A table of surface energy and electron affinity for films with (100) faces

Using PBE as implemented in SIESTA, we computed the surface energy and electron affinity of 10 films with (100) faces, and the table shows them side by side.

```
crystal	crystal structure	film	surface energy (J/m²)	electron affinity (eV)
MgSiO3(100)	C2/m	20.8 Å	1.2	3.486
Sc2Al3GaN6(100)	C2/m	9.1 Å	2.5	2.757
Al3B2P5(100)	Imm2	5.4 Å	1.0	5.029
Na2HgO2(100)	I4/mmm	6.9 Å	0.7	1.709
HfTiO4(100)	P-42_1m	9.5 Å	0.9	4.393
GeSe2(100)	Fdd2	6.9 Å	0.3	4.015
Na5Br4Cl(100)	I4/mmm	4.2 Å	0.3	1.696
YAl3N4(100)	C2/m	9.9 Å	2.1	2.565
GaIn4As5(100)	Imm2	8.6 Å	0.5	3.929
In5Sb4As(100)	I-4m2	4.7 Å	0.3	3.788
```

Knowing the electron affinity of a crystal here says little about its surface energy. Of all the crystals listed, Al3B2P5(100) has the largest electron affinity (5.029 eV) and Na5Br4Cl(100) the smallest electron affinity (1.696 eV).